For 9 crystals of space group Cm, I calculated effective hole mass, band gap, formation energy and density with PBEsol in VASP, and the table collects them.

```
crystal	hole mass (mₑ)	band gap (eV)	formation energy (eV/atom)	density (g/cm³)
Al4GaSb5	0.146	0.924	-0.1105	4.473
Al4InSb2As3	0.165	0.917	-0.2408	4.348
AlGaIn3As3P2	0.347	0.372	-0.2697	4.883
Ga5As3P2	0.129	0.928	-0.3456	4.887
Cd5Te3Se2	0.129	0.449	-0.4421	5.777
Zn2Be2Te3S	0.265	1.273	-0.4683	5.174
ScAl2InN4	1.329	2.037	-1.1044	4.450
Y3Al5N8	1.937	1.790	-1.3831	4.127
Zn6Al3GaO12	1.175	1.477	-2.0324	5.193
```

- For AlGaIn3As3P2 the band gap is 0.372 eV, the smallest in the set, whereas ScAl2InN4 reaches 2.037 eV, the largest.
- Crystals with a higher formation energy mostly have a smaller band gap, though not in every case.
- Against the tendency, Al4GaSb5 and AlGaIn3As3P2 stand the other way round in band gap: Al4GaSb5 has the higher formation energy (-0.1105 eV/atom vs. -0.2697 eV/atom), but a band gap of 0.924 eV, which is larger than 0.372 eV.
- One more exception concerns ScAl2InN4 and Zn6Al3GaO12. The formation energy is -1.1044 eV/atom for ScAl2InN4 and -2.0324 eV/atom for Zn6Al3GaO12, so the formation energy of ScAl2InN4 is higher. Even so, ScAl2InN4 ends up with a band gap of 2.037 eV, which is larger than the 1.477 eV of Zn6Al3GaO12.
- Averaged over the 3 crystals that contain arsenic, the band gap is 0.739 eV, compared with 1.325 eV for the rest.